**Outward shift of the neighbours and maximum shift of a host atom across a set of point defects in crystals that contain fluorine**

In GPAW 26.7.0, with PBE, the outward shift of the neighbours and maximum shift of a host atom were calculated for 12 point defects in crystals that contain fluorine, and the table reports the results.

| crystal | crystal structure | defect | mean outward shift of neighbours (Å) | max. shift of a host atom (Å) |
|---|---|---|---|---|
| KBiF6 | Ia-3 | Bi vacancy, cell of 31 atoms | −0.470 | 1.3 |
| BaSn2PbF8 | – | F vacancy (site 4 of 4), sheet, cell of 23 atoms | −0.394 | 0.4 |
| CsHF2 | I4/mcm | H vacancy, cell of 31 atoms | −0.143 | 0.1 |
| FeCoF4 | Cmmm | F vacancy (next to 2 Co and 1 Fe), cell of 23 atoms | −0.129 | 0.2 |
| RbCdF3 | cubic perovskite | F vacancy, cell of 39 atoms | −0.053 | 0.1 |
| RbWN2F | P4/mmm | Rb vacancy, cell of 29 atoms | −0.011 | 0.1 |
| BaClF | P4/nmm | F vacancy, cell of 23 atoms | 0.030 | 0.0 |
| CaClF | – | F vacancy (site 1 of 3), sheet, cell of 35 atoms | 0.083 | 0.5 |
| NaBiBr2F2 | P4mm | Br-on-Na antisite, +2% biaxial strain in the (001) plane, cell of 24 atoms | 0.177 | 0.3 |
| CaCuF4 | I4/mcm | Cu vacancy, cell of 23 atoms | 0.299 | 0.3 |
| YAgF4 | R-3m | F vacancy (1-fold site), cell of 23 atoms | 0.352 | 1.0 |
| CsTlPb2F6 | R3 | Pb vacancy (site 1 of 2), cell of 29 atoms | 0.509 | 1.1 |

No clear link between the maximum shift of a host atom and the outward shift of the neighbours appears among these crystals. The outward shift of the neighbours ranges from −0.470 Å for the Bi vacancy in KBiF6 to 0.509 Å for the Pb vacancy in CsTlPb2F6.